Calculated outward shift of the neighbours and maximum gap near the Fermi level for nitrogen vacancies

I used VASP with PBEsol to calculate the outward shift of the neighbours and maximum gap near the Fermi level of the 10 nitrogen vacancies in this table.

```
crystal     crystal structure                                               defect  mean outward shift of neighbours (Å)  max. gap near the Fermi level (eV)
BN                   wurtzite                          N vacancy, cell of 35 atoms                                 0.033                               3.438
AlGa5N6                    Cm            N vacancy (site 6 of 6), cell of 23 atoms                                -0.069                               1.894
AlGa2N3                Cmc2_1            N vacancy (site 2 of 3), cell of 23 atoms                                -0.064                               1.826
Al6GaInN8                  Pm            N vacancy (site 1 of 8), cell of 31 atoms                                -0.063                               1.762
AlGa5PN5                   R3            N vacancy (site 1 of 3), cell of 23 atoms                                -0.003                               1.615
Al2Ga3InN6                 Pm            N vacancy (site 4 of 6), cell of 23 atoms                                -0.008                               1.241
ScAl4InN6                P3m1            N vacancy (site 5 of 6), cell of 35 atoms                                -0.067                               1.232
YAl4GaN6                   Cm            N vacancy (site 1 of 6), cell of 35 atoms                                -0.110                               0.991
GaInN2                   P3m1  N vacancy (next to 1 Ga and 3 In), cell of 31 atoms                                -0.053                               0.868
YSc4N5                   C2/m   N vacancy (next to 5 Sc and 1 Y), cell of 29 atoms                                 0.085                               0.312
```

The outward shift of the neighbours ranges from -0.110 Å for the N vacancy in YAl4GaN6 to 0.085 Å for the N vacancy in YSc4N5. There is no clear tendency linking outward shift of the neighbours and maximum gap near the Fermi level among these entries. Averaged over the 7 crystals that contain aluminium, the outward shift of the neighbours is -0.055 Å. For the rest it is 0.022 Å.